# Crystals that contain zinc compared by minimum optical phonon frequency and mean nearest-neighbour distance

Here we compare 16 crystals that contain zinc. We calculate their minimum optical phonon frequency and mean nearest-neighbour distance with MACE-MPA-0, using MACE.

\begin{tabular}{lrrr}
\hline
crystal & structure & min. optical phonon at Γ (cm⁻¹) & mean nearest-neighbour distance (Å) \\
\hline
CaZn5CdFe5 & P3m1 & 36 & 2.569 \\
MgZn2Se3 & Imm2 & 62 & 2.508 \\
ZnCdGe2O4 & Cm & 47 & 1.966 \\
GdZnTl & P6\_3/mmc & -61 & 2.931 \\
MnZnTe2 & P-3m1 & 49 & 2.897 \\
MgZn2Hg2S5 & Imm2 & 29 & 2.418 \\
ZnAgPt2 & P4/mmm & 87 & 2.792 \\
Zn2HgO3 & P3m1 & 25 & 2.037 \\
ZnCd2HgS4 & Pm & 24 & 2.468 \\
Ca3ZnO & Pm-3m & 71 & 2.626 \\
Zn2PbSe3 & Immm & -114 & 2.684 \\
Zn3CdS4 & P3m1 & 40 & 2.378 \\
ZnSiBiSb & I2\_12\_12\_1 & 38 & 2.656 \\
ZnCdSnO3 & Imm2 & -59 & 2.144 \\
ZnAu2O4 & I4\_1/amd & 51 & 2.017 \\
Zn4Bi2O & I4/mmm & -53 & 2.333 \\
\hline
\end{tabular}

Of all entries, ZnAgPt2 shows the highest minimum optical phonon frequency (87 cm⁻¹), while Zn2PbSe3 shows the lowest minimum optical phonon frequency (−114 cm⁻¹). In this table, the minimum optical phonon frequency and the mean nearest-neighbour distance show no clear relation. We write imaginary phonon frequencies here with a minus sign. Any such entry indicates that this form of the structure is unstable. Whether all of these crystals can be made remains open, since calculations of this kind do not settle it. Some exist only on paper.